# Crystals of space group Cm that contain phosphorus: Debye temperature, bulk modulus and longitudinal speed of sound

The table below lists the calculated Debye temperature, bulk modulus and longitudinal speed of sound of 15 crystals of space group Cm that contain phosphorus. All values were obtained with PET-MAD-S 1.6 in UPET 0.3.1.

\begin{tabular}{lrrr}
\hline
crystal & elastic Debye temperature (K) & bulk modulus (GPa) & longitudinal speed of sound (km/s) \\
\hline
Al3Ga2InP2N4 & 549.51 & 133.4 & 7.226 \\
Al4As3P & 412.24 & 70.4 & 6.102 \\
TaNb2P3 & 494.82 & 172.8 & 6.370 \\
AlGaIn4P6 & 334.18 & 69.0 & 5.218 \\
MoAsP & 478.13 & 136.0 & 6.105 \\
Ga3In2P5 & 361.29 & 72.5 & 5.383 \\
Al3GaB2P6 & 619.30 & 97.7 & 8.103 \\
AlGaIn3As2P3 & 310.58 & 64.9 & 4.885 \\
Ga2In3As2P3 & 303.61 & 64.4 & 4.739 \\
Ga5BP6 & 481.49 & 88.5 & 6.458 \\
Al3Ga3SbAs3P2 & 361.47 & 67.8 & 5.384 \\
Ta3NbAs2P2 & 405.40 & 166.9 & 5.365 \\
Ga2SnPbAs2P2 & 249.19 & 60.9 & 3.917 \\
TaNbP4 & 479.48 & 138.7 & 6.176 \\
Al2InAsP2 & 375.79 & 69.5 & 5.714 \\
\hline
\end{tabular}

At the upper end of the bulk modulus column stands TaNb2P3 with 172.8 GPa. At the lower end stands Ga2SnPbAs2P2 with 60.9 GPa. There is a general tendency for the Debye temperature to be higher in crystals whose bulk modulus is higher. Against this trend, Ta3NbAs2P2 has a higher bulk modulus than Al3GaB2P6 (166.9 GPa versus 97.7 GPa), and still the Debye temperature of Ta3NbAs2P2 is lower: 405.40 K against 619.30 K. The comparison of MoAsP with Ga5BP6 also runs against the tendency. Although the bulk modulus of MoAsP is higher (136.0 GPa against 88.5 GPa), its Debye temperature of 478.13 K is lower than the 481.49 K found for Ga5BP6. Averaged over the 3 crystals that contain niobium, the bulk modulus is 159.5 GPa. For the remaining crystals the average is 82.9 GPa.